The workflow computed transverse speed of sound, elastic constant C44 and minimum optical phonon frequency for 12 crystals that contain nitrogen. It used SevenNet-l3i5 as the method and SevenNet as the program. The results are collected in the following table.

\begin{tabular}{lrrrr}
\hline
crystal & structure & transverse speed of sound (km/s) & C44 (GPa) & min. optical phonon at Γ (cm⁻¹) \\
\hline
NbCr2MoN2 & P4mm & 2.77 & 34.06 & 49.5 \\
Hf2NbAlN4 & I-4m2 & 2.93 & 50.13 & 67.6 \\
HfMoCN & P4/mmm & 3.12 & 70.70 & -166.5 \\
ZrHfVN3 & P3m1 & 3.21 & 113.31 & 100.3 \\
CrWCN & P3m1 & 3.30 & 66.87 & 190.0 \\
ZrMoN2 & P-3m1 & 3.34 & 110.33 & 83.2 \\
Zr3InN4 & Pm-3m & 3.63 & 76.42 & 122.5 \\
TiNb2CN2 & P-6m2 & 3.97 & 76.74 & 104.9 \\
Nb2AlCN2 & I4mm & 4.12 & 99.05 & 71.9 \\
Sc2InN3 & P-3m1 & 4.17 & 83.35 & 115.0 \\
YScAlN3 & P3m1 & 4.37 & 102.06 & 139.6 \\
Ti4AlN5 & R-3m & 5.31 & 140.53 & 116.7 \\
\hline
\end{tabular}

As a rule, the elastic constant C44 is higher in crystals whose transverse speed of sound is higher. TiNb2CN2 and ZrHfVN3 are an example of an exception. Although the transverse speed of sound of TiNb2CN2 is higher, at 3.97 km/s against 3.21 km/s, its elastic constant C44 is lower, at 76.74 GPa against 113.31 GPa. CrWCN and ZrMoN2 have nearly the same transverse speed of sound, 3.30 km/s and 3.34 km/s. Their elastic constant C44 differs clearly, with 66.87 GPa for CrWCN and 110.33 GPa for ZrMoN2. Negative entries in the phonon table denote imaginary frequencies. An imaginary frequency means the structure is not stable in this form. The results say nothing about whether every crystal can be made. Some of these crystals exist only on paper.